**Poisson's ratio and mean nearest-neighbour distance for a set of crystals that contain magnesium**

Here we compare 7 crystals that contain magnesium. For each one the table gives the Poisson's ratio and mean nearest-neighbour distance. The values come from MACE-MPA-0 calculations in MACE.

| crystal | structure | Poisson's ratio | mean nearest-neighbour distance (Å) |
|---|---|---|---|
| KMgHBr2 | Pmmm | 0.2341 | 2.56 |
| Mg4TeSeS2 | P3m1 | 0.3454 | 2.54 |
| SrMgS2 | P4/mmm | 0.2360 | 2.86 |
| MgTi4CoO8 | F-43m | 0.3800 | 2.00 |
| MgCdSn2O6 | Cm | 0.3205 | 2.05 |
| MgGe2O5 | P-1 | 0.2601 | 1.84 |
| Mg4CdPdAs4 | Pm | 0.3888 | 2.66 |

The Poisson's ratio ranges from 0.2341 for KMgHBr2 to 0.3888 for Mg4CdPdAs4. We find no clear link between the mean nearest-neighbour distance and the Poisson's ratio in these crystals. A similar mean nearest-neighbour distance does not mean a similar Poisson's ratio. KMgHBr2 has 2.56 Å and Mg4TeSeS2 has 2.54 Å, but the Poisson's ratio is 0.2341 for KMgHBr2 and 0.3454 for Mg4TeSeS2.

Not every crystal here is known to be makeable. These calculations do not settle that, and some crystals exist only on paper.